**Calculated density, formation energy and volume per atom for crystals that contain tin**

The table lists density, formation energy and volume per atom for 8 crystals that contain tin, calculated with r2SCAN in the unnamed plane-wave code. Mean atomic masses are obtained from the formulas, not from the calculations.

```
crystal,structure,density (g/cm³),mean atomic mass (u),formation energy (eV/atom),volume per atom (Å³)
Cu2Sn,cubic Laves,8.88,81.93,0.11,15.3
InAu6Sn,P-6m2,15.53,176.92,-0.06,18.9
SnBiSbTe4,P2,6.39,137.12,-0.13,35.7
Ni2Ru2Si2GeSn,Pm,8.20,70.88,-0.33,14.4
Nb3Ni3Si2GeSn,Pm,7.46,70.23,-0.34,15.6
Sn3PbSeS3,Imma,5.95,92.31,-0.47,25.8
YPdSn,half-Heusler,7.21,104.68,-0.94,24.1
SnSiO4,C2/m,3.11,35.13,-2.17,18.8
```

- In general, where the formation energy is higher, the density is higher too.
- The tendency does not hold for SnBiSbTe4 compared with Nb3Ni3Si2GeSn. Although the formation energy of SnBiSbTe4 is higher (-0.13 eV/atom against -0.34 eV/atom), its density, 6.39 g/cm³, is lower than the 7.46 g/cm³ of Nb3Ni3Si2GeSn.
- Formation energy ranges from -2.17 eV/atom for SnSiO4 to 0.11 eV/atom for Cu2Sn.